Substitution energy and maximum gap near the Fermi level computed for point defects in crystals that contain sulfur

The table lists substitution energy and maximum gap near the Fermi level for 17 point defects in crystals that contain sulfur, calculated with r2SCAN+D3(BJ) in GPAW 26.7.0.

```
crystal     crystal structure                      defect  substitution energy (eV)  max. gap near the Fermi level (eV)
Mo2TeSeS2                P3m1  Sb-doped, cell of 24 atoms                       1.8                               0.235
ZrTiSeS3                 P3m1  Hf-doped, cell of 24 atoms                       0.0                               0.253
HfPtSe2S2                  Pm   P-doped, cell of 24 atoms                       1.9                               0.457
HfSnSe3S                 P3m1  Br-doped, cell of 24 atoms                       0.0                               0.497
WMoS4                   P-6m2  In-doped, cell of 24 atoms                       5.4                               0.563
WS2                  P6_3/mmc  Ta-doped, cell of 24 atoms                      -0.8                               0.647
W2TeSeS2                 P3m1  Mo-doped, cell of 24 atoms                      -0.5                               0.659
ZrHf2Se4S2                 Cm  As-doped, cell of 27 atoms                       2.4                               0.712
Sn2SeS3                  P3m1   P-doped, cell of 24 atoms                       2.0                               0.713
WSeS                    P-3m1   P-doped, cell of 24 atoms                       1.2                               0.796
ZrSnS4                   P3m1  Al-doped, cell of 24 atoms                      -0.3                               0.895
Sn4Se5S3                   Cm  In-doped, cell of 24 atoms                       0.4                               0.997
Sb2S3                    C2/m  Ge-doped, cell of 30 atoms                       0.6                               1.015
SnS2                   P6_3mc  Te-doped, cell of 54 atoms                       1.9                               1.124
HfSeS                    P3m1  Br-doped, cell of 27 atoms                      -0.1                               1.149
HfS2                CdI2 type  Rh-doped, cell of 27 atoms                       5.2                               1.403
GaS                      R-3m  Cd-doped, cell of 28 atoms                       1.3                               1.735
```

Maximum gap near the Fermi level and substitution energy look unrelated across these entries. Cd-doped GaS has the largest maximum gap near the Fermi level in the table, 1.735 eV, and Sb-doped Mo2TeSeS2 the smallest, 0.235 eV. The defects are neutral. Their energies are for atoms exchanged with the pure elements.